Density and volume per atom of crystals of space group P-6 that contain nitrogen

For 8 crystals of space group P-6 that contain nitrogen, I computed the density and volume per atom with VASP at the r2SCAN level, and the results are collected in the following table. Unlike the other columns, the mean atomic mass was not calculated but derived from the formula of each crystal.

| crystal | mean atomic mass (u) | density (g/cm³) | volume per atom (Å³) |
|---|---|---|---|
| V3B3N8 | 21.24 | 3.641 | 9.685 |
| Na3Sc3Ga2N6 | 30.52 | 3.800 | 13.337 |
| Na3Ga2Tl3N6 | 64.69 | 6.874 | 15.627 |
| ZrMoN2 | 53.80 | 7.601 | 11.752 |
| Ta2Nb2VMoN6 | 64.89 | 9.803 | 10.992 |
| TaMoCN | 75.73 | 11.113 | 11.316 |
| WMoN2 | 76.95 | 11.710 | 10.912 |
| HfWN2 | 97.59 | 14.083 | 11.506 |

In this table, the density and the volume per atom show no clear relation to each other. Density is the mean atomic mass divided by the volume per atom. When mass is given in u and volume in Å³, the quotient times 1.6605 yields g/cm³. The volume per atom is largest for Na3Ga2Tl3N6 and smallest for V3B3N8, with values of 15.627 Å³ and 9.685 Å³.